# The band gap and volume per atom of crystals of space group Fm-3m that contain iodine

Listed below are the band gap and volume per atom of 14 crystals of space group Fm-3m that contain iodine, each of them calculated at the r2SCAN level with GPAW.

```
crystal,band gap (eV),volume per atom (Å³)
Li8ICl7,5.7,18.19
Li8I7Cl,4.4,26.21
Cs2ZrI6,2.1,45.94
Cs2TeI6,1.6,46.79
LaI3,1.6,35.06
Rb2TeI6,1.5,45.30
Cs2PtI6,0.7,43.14
K2PtI6,0.5,39.77
Cs2SnI6,0.4,46.16
Na2PtI6,0.4,38.60
Rb2SnI6,0.3,44.54
Cs2PdI6,0.2,42.64
K2TaI6,0.0,41.27
K2CuPbI6,0.0,41.00
```

- Within this set, Cs2TeI6 has the largest volume per atom, at 46.79 Å³, whereas Li8ICl7 has the smallest volume per atom, at 18.19 Å³.
- In this table, the volume per atom and the band gap do not appear to be related in any clear way.
- Taken as a group, the 5 crystals that contain caesium show a mean volume per atom of 44.93 Å³, compared with 36.66 Å³ for the others.